## Exercise: comparing gap between filled and empty levels and outward shift of the neighbours across point defects in crystals that contain tungsten

The following table collects the gap between filled and empty levels and outward shift of the neighbours for 14 point defects in crystals that contain tungsten. Every entry comes from a calculation with PBE+D3(BJ) in VASP 6.6.1.

| crystal | crystal structure | defect | gap between filled and empty levels (eV) | mean outward shift of neighbours (Å) |
|---|---|---|---|---|
| WSe2 | P6_3/mmc | Se vacancy, +0.8% biaxial strain in the (0001) plane, cell of 23 atoms | 0.46 | −0.08 |
| WMoTeSe3 | P3m1 | Te vacancy, cell of 23 atoms | 0.19 | −0.08 |
| W2Se3S | P-3m1 | W vacancy (next to 6 Se), cell of 35 atoms | 0.00 | −0.07 |
| W3MoS8 | P-6m2 | S vacancy (site 2 of 4), cell of 47 atoms | 0.42 | −0.05 |
| W4SeS7 | Cm | S vacancy (site 5 of 7), cell of 23 atoms | 0.56 | −0.04 |
| WSeS | P3m1 | S vacancy (site 2 of 4), cell of 35 atoms | 0.53 | −0.04 |
| W2SeS3 | P3m1 | S vacancy (site 3 of 3), cell of 23 atoms | 0.23 | −0.04 |
| WTeS | P-6m2 | S vacancy, cell of 23 atoms | 0.00 | −0.02 |
| W4Se5S3 | P3m1 | W vacancy (site 1 of 4), cell of 35 atoms | 0.00 | −0.01 |
| WMo3S8 | Pmm2 | W-on-Mo antisite (site 1 of 3), cell of 24 atoms | 0.80 | 0.00 |
| W2Mo2TeSe7 | P3m1 | W-on-Mo antisite (site 1 of 2), cell of 36 atoms | 0.62 | 0.00 |
| WMoTeS3 | P3m1 | S-on-Mo antisite (site 1 of 2), cell of 36 atoms | 0.00 | 0.08 |
| WMoSe4 | P-3m1 | Se-on-Mo antisite, cell of 36 atoms | 0.00 | 0.14 |
| W2TeSe3 | P3m1 | Te-on-W antisite (next to 6 Se), cell of 24 atoms | 0.00 | 0.15 |

The gap between filled and empty levels and the outward shift of the neighbours do not seem to follow each other here in any clear way.